### Calculated density and density of states near the Fermi level of crystals of space group I4/mmm

This table holds calculated density and density of states near the Fermi level for 13 crystals of space group I4/mmm. The method is PBE, the program VASP 6.6.1.

```
crystal     density (g/cm³)  DOS within 0.2 eV of the Fermi level (states/eV per atom)
Ta3W2C5                14.7                                                       0.35
AuSn2                   9.9                                                       0.36
ZrHf2Cr2N5              9.5                                                       0.38
Ta4CN2                 14.9                                                       0.41
ScAg2                   7.6                                                       0.42
YNi2P2C                 5.7                                                       0.51
Ta2Se5                  4.5                                                       0.51
Ba2Sb                   4.9                                                       0.61
Zr2Ag                   7.5                                                       0.63
CaMn2Ga2                5.2                                                       0.83
RuMo4                  10.3                                                       0.86
MnPd4                  10.5                                                       1.16
NbRu2Mo                10.6                                                       1.21
```

Of all entries, Ta4CN2 has the highest density (14.9 g/cm³) and Ta2Se5 the lowest (4.5 g/cm³). Here the density of states near the Fermi level says little about the density. The 3 crystals that contain carbon have a mean density of 11.8 g/cm³, the others one of 8.1 g/cm³.

PBE tends to overestimate volumes slightly and hence underestimate densities.